With VASP 6.6.1, the formation energy, effective electron mass and volume per atom were computed at the LDA level for 11 crystals of space group P1, which are collected in the following table.

| crystal | formation energy (eV/atom) | electron mass (mₑ) | volume per atom (Å³) |
|---|---|---|---|
| ZrHfW2O10 | -3.009 | 1.230 | 11.869 |
| Li4Si3GeO10 | -2.759 | 0.611 | 11.269 |
| ZrHf3Te2S2O4 | -2.512 | 0.712 | 16.079 |
| Y2Sc6AlInN10 | -1.889 | 0.280 | 11.460 |
| Y2AlGa2InN6 | -1.166 | 0.382 | 13.304 |
| Mg3ZnTeSe3 | -0.988 | 0.168 | 26.017 |
| Zn4Si3GeN8 | -0.966 | 0.320 | 10.292 |
| Cs8Mg4SbAs3I4 | -0.941 | 0.207 | 40.689 |
| Cs8Mg4Sb3AsI4 | -0.931 | 0.205 | 42.523 |
| ScAlGa2In2N6 | -0.923 | 0.256 | 12.597 |
| Zn4SiGe3N8 | -0.662 | 0.243 | 10.787 |

The effective electron mass ranges from 0.168 mₑ for Mg3ZnTeSe3 to 1.230 mₑ for ZrHfW2O10. For most crystals in the table, a larger effective electron mass is accompanied by a lower formation energy. An exception to this tendency is ScAlGa2In2N6: its effective electron mass is larger than that of Mg3ZnTeSe3 (0.256 mₑ against 0.168 mₑ), yet its formation energy is higher (-0.923 eV/atom against -0.988 eV/atom). An additional exception is observed when Zn4SiGe3N8 is compared with Cs8Mg4Sb3AsI4. The effective electron mass of Zn4SiGe3N8 is larger (0.243 mₑ against 0.205 mₑ), whereas its formation energy (-0.662 eV/atom) is higher than that of Cs8Mg4Sb3AsI4 (-0.931 eV/atom). The 3 crystals that contain oxygen have a mean effective electron mass of 0.851 mₑ, the remaining ones a mean of 0.258 mₑ.